This data set holds 7 crystals of space group P3m1 that contain carbon with their lattice parameter a and density of states near the Fermi level, all calculated with PBEsol using GPAW 26.7.0.

| crystal | a (Å) | DOS within 0.2 eV of the Fermi level (states/eV per atom) |
|---|---|---|
| Si3Ge4C | 3.74 | 0.11 |
| HfTaMoC3 | 3.16 | 0.40 |
| HfWMoC3 | 3.12 | 0.47 |
| V4MoAs4C | 3.11 | 0.48 |
| TaWMo2C4 | 2.92 | 0.34 |
| TiCr3Al2C2 | 2.87 | 0.60 |
| RuMoCN | 2.85 | 0.54 |

A larger lattice parameter a tended to go with a lower density of states near the Fermi level in this table. An example that did not follow was HfWMoC3 against TaWMo2C4. The lattice parameter a was 3.12 Å for HfWMoC3 and 2.92 Å for TaWMo2C4, yet the density of states near the Fermi level of HfWMoC3 (0.47 states/eV per atom) was higher than that of TaWMo2C4 (0.34 states/eV per atom). Si3Ge4C came out with the largest lattice parameter a (3.74 Å), while RuMoCN had the smallest (2.85 Å).